C-axis product of resistivity and mean free path and maximum zone-centre phonon frequency without LO shift for crystals of two elements

VASP calculations with PBE gave the c-axis product of resistivity and mean free path and maximum zone-centre phonon frequency without LO shift of the 6 crystals of two elements tabulated below. The mean atomic mass is taken from the formula, not from any calculation.

| crystal | structure | mean atomic mass (u) | c-axis product of resistivity and mean free path (×10⁻¹⁶ Ω m²) | max. phonon at Γ, no LO shift (cm⁻¹) |
|---|---|---|---|---|
| TaNb | P4/mmm | 137 | 5.814 | 182.8 |
| TaAl | P4/mmm | 104 | 9.294 | 295.8 |
| TaC | rock salt | 96 | 7.102 | 537.6 |
| ZrN | NiAs type | 53 | 6.124 | 617.1 |
| Ti2N | R-3m | 37 | 7.049 | 606.2 |
| Ti2N | rutile | 37 | 7.600 | 628.9 |

Of these crystals, TaAl has the largest c-axis product of resistivity and mean free path, at 9.294 ×10⁻¹⁶ Ω m², and TaNb the smallest c-axis product of resistivity and mean free path, at 5.814 ×10⁻¹⁶ Ω m². No clear link between c-axis product of resistivity and mean free path and mean atomic mass appears here. The c-axis product of resistivity and mean free path of TaC (7.102 ×10⁻¹⁶ Ω m²) nearly matches that of Ti2N (R-3m) (7.049 ×10⁻¹⁶ Ω m²), while the mean atomic mass differs clearly, 96 u against 37 u.